Crystals that contain cobalt: formation energy, net spin moment per atom and degree of spin polarisation near the Fermi level

Using PBE in ABINIT, formation energy, net spin moment per atom and degree of spin polarisation near the Fermi level were calculated for 7 crystals that contain cobalt, and the table gives the results. Only the formula is needed for the mean atomic mass, so this column is not a calculated result.

```
crystal,structure,formation energy (eV/atom),net moment per atom (μB),mean atomic mass (u),degree of spin polarisation (%)
CoCu2Ag,P2/m,0.28,0.374,73,63.93
CoRu,R-3m,0.20,0.545,80,17.27
Rb4CoAuC4,P-3m1,0.18,0.031,65,66.99
CdCo3N,Pm-3m,0.05,0.666,61,58.30
CoRh,WC type,0.05,1.243,81,20.33
ScCo4Si,P-6m2,-0.34,0.708,51,60.83
YCo4Si,P-6m2,-0.36,0.675,59,63.02
```

Looking at the net spin moment per atom alone, the range runs from 0.031 μB for Rb4CoAuC4 to 1.243 μB for CoRh. The net spin moment per atom and the formation energy tend to move in opposite directions: a crystal whose net spin moment per atom is larger usually has a lower formation energy. Compare CoRh with YCo4Si: CoRh has the larger net spin moment per atom, 1.243 μB against 0.675 μB, and still its formation energy (0.05 eV/atom) is higher than that of YCo4Si (−0.36 eV/atom). With a net spin moment per atom of 0.666 μB and 0.675 μB, CdCo3N and YCo4Si are close, but their formation energy differs clearly, 0.05 eV/atom against −0.36 eV/atom.